## Calculated degree of spin polarisation near the Fermi level, maximum atomic spin moment, Fermi velocity and density of crystals of space group I4/mmm that contain cobalt

The table lists the degree of spin polarisation near the Fermi level, maximum atomic spin moment, Fermi velocity and density of 8 crystals of space group I4/mmm that contain cobalt, calculated with PBE in VASP 6.6.1.

```
crystal,degree of spin polarisation (%),max. spin moment of an atom (μB),mean Fermi velocity (×10⁵ m/s),density (g/cm³)
Co,79,1.75,3.44,8.864
Co3Ag,78,1.78,2.54,9.376
Co2NiAg,77,1.77,2.53,9.355
CoNi2Pd,76,1.87,2.52,9.691
Co3Cu,75,1.73,2.46,8.934
Co2PdPt,71,1.91,2.99,13.008
TiCo3,68,1.22,2.20,7.900
In2Co,12,0.75,4.38,8.323
```

The maximum atomic spin moment and the density largely increase together: the higher the density, the larger the maximum atomic spin moment in most cases. An exception to this tendency is Co3Cu: its density is higher than that of Co (8.934 g/cm³ against 8.864 g/cm³), yet its maximum atomic spin moment is smaller (1.73 μB against 1.75 μB). At the upper end of the range of density lies Co2PdPt with 13.008 g/cm³. At the lower end lies TiCo3 with 7.900 g/cm³.